For 7 crystals of three elements, the elastic constant C12, shear modulus and Debye temperature given here were calculated with PET-OMat-S, using UPET 0.3.1.

| crystal | structure | C12 (GPa) | shear modulus (GPa) | elastic Debye temperature (K) |
|---|---|---|---|---|
| Li2TiAl | Heusler | 41.1 | 39 | 531.6 |
| TiMoN2 | P4/mmm | 298.7 | 83 | 531.1 |
| Al3NiPt | P3m1 | 97.0 | 76 | 431.2 |
| ZnCdF4 | I4_1/a | 65.8 | 14 | 233.9 |
| In2SbP | R-3m | 37.0 | 19 | 195.7 |
| Pb2TeS | R-3m | 23.9 | 21 | 173.9 |
| LiInTe2 | R3m | 25.2 | 3 | 89.4 |

Of all entries, Pb2TeS has the lowest elastic constant C12 at 23.9 GPa, and TiMoN2 the highest at 298.7 GPa. Crystals with a higher Debye temperature mostly also have a higher elastic constant C12. Not every pair follows the pattern. For Li2TiAl and Al3NiPt, the Debye temperatures are 531.6 K and 431.2 K, so Li2TiAl has the higher Debye temperature, yet the elastic constants C12 are 41.1 GPa and 97.0 GPa, and the elastic constant C12 of Li2TiAl is the lower one.